### Density, mean nearest-neighbour distance and formation energy for a set of crystals of three elements: calculated values

The table below lists the density, mean nearest-neighbour distance and formation energy of 11 crystals of three elements, calculated with PBE in GPAW 26.7.0. The mean atomic mass listed in the table is not a result of the calculations but follows directly from the chemical formula.

```
crystal           density (g/cm³)  mean nearest-neighbour distance (Å)  mean atomic mass (u)  formation energy (eV/atom)
Ca3Si5Ge (R3)                2.79                               2.6217                  37.0                       -0.37
CoNiSi4 (P4/mmm)             4.87                               2.3263                  38.3                       -0.44
ZnGeN2 (R-3m)                7.03                               2.0985                  41.5                        0.25
NbVN2 (Pmma)                 7.32                               2.1366                  43.0                       -1.06
ZrSi3Ge4 (Cm)                5.10                               2.4764                  58.2                       -0.03
Al2SbAs (Pmm2)               3.90                               2.5478                  62.7                       -0.30
Mg3Te2Se (P-6m2)             4.49                               2.9013                  67.8                       -0.86
ZnTl2Cl4 (P2_1)              4.56                               2.5530                  88.0                       -1.14
GaCuTe2 (R-3m)               7.01                               2.8119                  97.1                       -0.10
Cd8TeSe7 (P3m1)              5.41                               2.6886                  98.7                       -0.60
HgPb2S3 (Immm)               7.79                               2.8387                 118.5                       -0.36
```

No crystal in the table exceeds the formation energy of ZnGeN2, which is 0.25 eV/atom, and none falls below that of ZnTl2Cl4, which is -1.14 eV/atom. No clear relation between the mean nearest-neighbour distance and the formation energy can be seen in this table. The 3 crystals that contain germanium have a mean formation energy of -0.05 eV/atom, compared with -0.61 eV/atom for the remaining ones. Although the mean nearest-neighbour distance is almost identical for Al2SbAs (2.5478 Å) and ZnTl2Cl4 (2.5530 Å), the formation energy is -0.30 eV/atom for the former and -1.14 eV/atom for the latter.